Table of density and volume per atom for crystals that contain thorium

This table covers 13 crystals that contain thorium. Their density and volume per atom were obtained from calculations with PET-MAD-S 1.6 in UPET 0.3.1.

| crystal | structure | density (g/cm³) | volume per atom (Å³) |
|---|---|---|---|
| ThScAs2 | P4/mmm | 7.2 | 24.588 |
| ThGeTe | I4/mmm | 8.8 | 27.310 |
| ThYN2 | P4/mmm | 9.1 | 15.974 |
| ThCd3 | P6_3/mmc | 9.6 | 24.709 |
| ThCu2Ge2 | I4/mmm | 9.6 | 17.407 |
| Th3B2C3 | P2/m | 10.0 | 15.630 |
| ThCd2 | P6/mmm | 10.0 | 25.183 |
| ThLaRu6B4 | P6/mmm | 10.4 | 13.551 |
| ThAg2 | P6/mmm | 10.7 | 23.132 |
| ThBi | CsCl type | 11.9 | 30.649 |
| ThPb | CsCl type | 12.1 | 30.071 |
| ThN | rock salt | 12.1 | 16.828 |
| ThPt2B2C | I4/mmm | 13.9 | 13.041 |

Knowing the density of one of these crystals gives little indication of its volume per atom. Density is obtained by dividing the mean atomic mass by the volume per atom. When the mass is given in u and the volume in Å³, the factor 1.6605 converts the result to g/cm³. ThBi and ThN have nearly the same density (11.9 g/cm³ and 12.1 g/cm³) but clearly different values of the volume per atom, at 30.649 Å³ and 16.828 Å³. The density ranges from 7.2 g/cm³ for ThScAs2 to 13.9 g/cm³ for ThPt2B2C.